In this exercise we look at 13 films that contain cobalt. For each one, the surface energy, mean nearest-neighbour distance and density of states near the Fermi level were calculated with r2SCAN+rVV10, using the unnamed code.

```
crystal,crystal structure,film,surface energy (J/m²),mean nearest-neighbour distance (Å),DOS within 0.2 eV of the Fermi level (states/eV per atom)
CoS(10-10),NiAs type,5.7 Å,0.872,2.23,0.955
CoSn2(101),I4/mcm,8.2 Å,1.011,2.58,0.628
ThCoSi3(100),I4mm,6.2 Å,1.639,2.39,0.543
CoAuSi2(100),Pmn2_1,5.2 Å,1.675,2.26,0.448
CoPtSi4(11-20),R-3m,5.8 Å,1.775,2.29,0.414
CoNi2Si6(100),Immm,7.6 Å,1.803,2.30,0.255
Al4CoIr2(0001),R-3m,6.6 Å,1.875,2.47,0.528
LiGaCo2O4(010),C2/m,4.2 Å,1.943,1.83,1.047
Co2NiSi6(11-20),P-3m1,5.6 Å,2.084,2.28,0.490
Al6CoNi3Ru2(010),Cmmm,12.5 Å,2.266,2.45,0.409
Ti2CoNi2Si4(11-20),P3m1,7.7 Å,2.392,2.29,0.553
Co3Si(0001),P6_3/mmc,5.9 Å,2.734,2.38,1.310
CoRe3(10-10),P6_3/mmc,4.6 Å,3.823,2.53,0.974
```

The density of states near the Fermi level ranges from 0.255 states/eV per atom for CoNi2Si6(100) up to 1.310 states/eV per atom for Co3Si(0001). Plotting density of states near the Fermi level against surface energy for this table would show a scatter without a clear trend. The 4 crystals that contain nickel have a mean density of states near the Fermi level of 0.427 states/eV per atom. For the others, the mean is 0.761 states/eV per atom.